Computed Debye temperature, elastic constant C13 and volume per atom, crystals that contain germanium

Scope: 10 crystals that contain germanium. Quantities: Debye temperature, elastic constant C13 and volume per atom. Method: PET-OMAD-S, run in UPET.

\begin{tabular}{lrrrr}
\hline
crystal & structure & elastic Debye temperature (K) & C13 (GPa) & volume per atom (Å³) \\
\hline
MgGeO3 & R-3 & 680.62 & 87.3 & 9.792 \\
MgGa2GeN4 & I-4 & 614.07 & 129.5 & 11.549 \\
SiGe & wurtzite & 412.63 & 34.6 & 21.191 \\
Ti3NbGe2 & I4mm & 379.16 & 87.1 & 15.896 \\
Zr2TaGe2 & P4/mbm & 358.14 & 100.2 & 17.879 \\
Si3Ge11 & R3m & 351.26 & 33.7 & 22.082 \\
SiGe9 & I-4m2 & 334.15 & 46.9 & 22.460 \\
MgGeTeSe & P4/mmm & 292.45 & 20.3 & 23.295 \\
SiGe2Sn & P-4m2 & 276.01 & 45.9 & 24.635 \\
NaGe2 & CdI2 type & 228.24 & 16.3 & 23.402 \\
\hline
\end{tabular}

The volume per atom and the Debye temperature tend to move in opposite directions. Where the volume per atom is larger, the Debye temperature is mostly lower. SiGe departs from the tendency relative to Ti3NbGe2: a larger volume per atom (21.191 Å³ against 15.896 Å³) with a higher Debye temperature (412.63 K against 379.16 K). The extremes of volume per atom are 24.635 Å³ for SiGe2Sn and 9.792 Å³ for MgGeO3. Mean volume per atom: 14.879 Å³ for the 3 crystals that contain magnesium, 21.078 Å³ for the rest.